### Calculated maximum atomic spin moment and distance to the site's neighbours of point defects in crystals that contain chlorine

The table lists the maximum atomic spin moment and distance to the site's neighbours of 9 point defects in crystals that contain chlorine, calculated with PBEsol in VASP.

```
crystal	crystal structure	defect	max. spin moment of an atom (μB)	mean distance to neighbours (Å)
CsCoCl3	P6_3/mmc	16.7% Cu	2.474	2.43
Cs2YAgCl6	Fm-3m	Sr-doped, cell of 40 atoms	0.151	2.80
VCl3	–	25% Mg, sheet	1.744	2.47
LiAgCl2	R-3m	Co-doped, cell of 28 atoms	1.925	2.38
CaCl2	Pnnm	Te-doped, cell of 24 atoms	0.435	3.05
BaCSNCl	P2_1/m	12.5% As	0.354	1.70
Rb2ZnNiCl6	P-3m1	Cs-doped, cell of 30 atoms	1.417	3.58
Mg4AsBr3Cl2	P-62m	12.5% Cu	0.292	2.54
CdCl2	–	25% Sb, sheet	0.364	2.86
```

No crystal in the table exceeds the maximum atomic spin moment of CsCoCl3 with 16.7% Cu (2.474 μB), and none falls below that of Sr-doped Cs2YAgCl6 (0.151 μB). No clear relation between distance to the site's neighbours and maximum atomic spin moment emerges from the table.